Below you will find 13 crystals that contain oxygen, each with its formation energy, transverse speed of sound and shear modulus. These numbers were calculated, not measured: the method is HSE06, and the program is VASP. A word of caution: whether all of these crystals can be made is not something these calculations can show. Some of them are only on paper.

| crystal | structure | formation energy (eV/atom) | transverse speed of sound (km/s) | shear modulus (GPa) |
|---|---|---|---|---|
| SrO | zinc blende | -2.63 | 2.025 | 16.15 |
| Bi2O3 | P-3m1 | -1.04 | 1.660 | 28.04 |
| YBiO3 | P-3m1 | -2.37 | 2.122 | 36.04 |
| YBiO3 | P3m1 | -2.38 | 2.311 | 42.42 |
| SrO | rock salt | -2.80 | 3.440 | 59.07 |
| Sr2YFeO6 | Fm-3m | -2.48 | 3.667 | 71.83 |
| SiGeSn2O8 | I-4m2 | -1.88 | 3.851 | 87.40 |
| Zr2SiGeO8 | I-4m2 | -3.02 | 4.425 | 98.56 |
| LaAlO3 | R-3c | -3.50 | 3.928 | 101.35 |
| ZrHfSiGeO8 | I-4m2 | -3.05 | 4.077 | 102.53 |
| MgAl2O4 | spinel | -3.15 | 5.467 | 107.11 |
| Sr2NbAlO6 | Fm-3m | -3.15 | 4.583 | 116.23 |
| Ca2SiGeO6 | Fm-3m | -2.63 | 5.625 | 149.86 |

There is a tendency here: a higher transverse speed of sound usually goes along with a higher shear modulus. Here is one case that does not fit: the transverse speed of sound is 2.025 km/s for SrO (zinc blende) and 1.660 km/s for Bi2O3, while the shear modulus is 16.15 GPa for SrO (zinc blende) and 28.04 GPa for Bi2O3, so SrO (zinc blende) has the lower shear modulus of the two. The shear modulus runs from 16.15 GPa for SrO (zinc blende) up to 149.86 GPa for Ca2SiGeO6. The 3 crystals that contain bismuth have a mean shear modulus of 35.50 GPa. For the others, the mean is 91.01 GPa.